On the degree of spin polarisation near the Fermi level, density of states near the Fermi level and net spin moment per atom of crystals that contain iron

The following table lists 9 crystals that contain iron together with their degree of spin polarisation near the Fermi level, density of states near the Fermi level and net spin moment per atom, values that were obtained from RPBE calculations carried out in GPAW 26.7.0. The calculations start from crystal structures that had already been relaxed with PBE. It should be kept in mind that the mean atomic mass is determined by the formula and is not an outcome of the calculations.

| crystal | structure | degree of spin polarisation (%) | DOS within 0.2 eV of the Fermi level (states/eV per atom) | net moment per atom (μB) | mean atomic mass (u) |
|---|---|---|---|---|---|
| Fe2NiRu | P4/mmm | 25 | 1.621 | 1.7 | 67.86 |
| FeCo3 | P-6m2 | 64 | 1.042 | 1.8 | 58.16 |
| Fe4Co3Ni | P4/mmm | 70 | 1.007 | 2.1 | 57.36 |
| FeCoPd2 | Pmm2 | 68 | 0.901 | 1.4 | 81.90 |
| Fe2Co3Au3 | P-4m2 | 63 | 0.800 | 1.4 | 109.92 |
| CsKFe4As4 | Cmmm | 67 | 0.786 | 0.3 | 69.51 |
| FeGe | P6/mmm | 45 | 0.754 | 0.7 | 64.24 |
| Cr3FeSi4 | R3 | 8 | 0.704 | 0.4 | 40.52 |
| Ba2TaFeO6 | P4/mmm | 60 | 0.227 | 0.4 | 60.74 |

There is a general tendency for the density of states near the Fermi level to increase along with the net spin moment per atom: a larger net spin moment per atom usually goes together with a higher density of states near the Fermi level. Fe4Co3Ni runs against this tendency: its net spin moment per atom of 2.1 μB is larger than that of Fe2NiRu (1.7 μB), yet its density of states near the Fermi level, 1.007 states/eV per atom, is lower than the 1.621 states/eV per atom found for Fe2NiRu. The largest net spin moment per atom in the table is found for Fe4Co3Ni, namely 2.1 μB, and the smallest for CsKFe4As4, namely 0.3 μB. The 4 crystals that contain cobalt have a mean net spin moment per atom of 1.7 μB, while the remaining ones have a mean of 0.7 μB.